# Calculated density of states near the Fermi level, density, mean nearest-neighbour distance and formation energy of crystals of space group Imm2 that contain nitrogen

Here you will find 9 crystals of space group Imm2 that contain nitrogen with their density of states near the Fermi level, density, mean nearest-neighbour distance and formation energy, each value calculated using PBE as implemented in VASP.

```
crystal     DOS within 0.2 eV of the Fermi level (states/eV per atom)  density (g/cm³)  mean nearest-neighbour distance (Å)  formation energy (eV/atom)
Ga5Sb4N                                                          0.10            5.530                                2.413                     −0.0305
AlGa2Sb2N                                                        0.31            5.275                                2.348                     −0.0398
GaIn2As2N                                                        0.11            5.720                                2.289                     −0.0254
Al3SbPN                                                          0.21            3.604                                2.228                     −0.3474
Hf2MoCN2                                                         0.39           11.891                                2.205                     −1.1030
HfTaNbN3                                                         0.30           12.276                                2.196                     −1.2371
Hf2Ti2MoN5                                                       0.50            9.697                                2.171                     −1.4186
ZrNb2Ru2N5                                                       0.52            8.586                                2.161                     −0.5280
ZrTi2TaVN5                                                       0.53            7.898                                2.140                     −1.4026
```

Looking down the table, you will see that a lower density mostly comes with a higher formation energy, although not in every case. There are exceptions, GaIn2As2N among them. Its formation energy (−0.0254 eV/atom) is higher than that of Al3SbPN (−0.3474 eV/atom), while its density (5.720 g/cm³) is higher than that of Al3SbPN (3.604 g/cm³).

The density spans a range from 3.604 g/cm³ for Al3SbPN up to 12.276 g/cm³ for HfTaNbN3, which mark the lowest and highest values in the set. Averaged over the 3 crystals that contain hafnium, the density is 11.288 g/cm³, compared with 6.102 g/cm³ for the rest.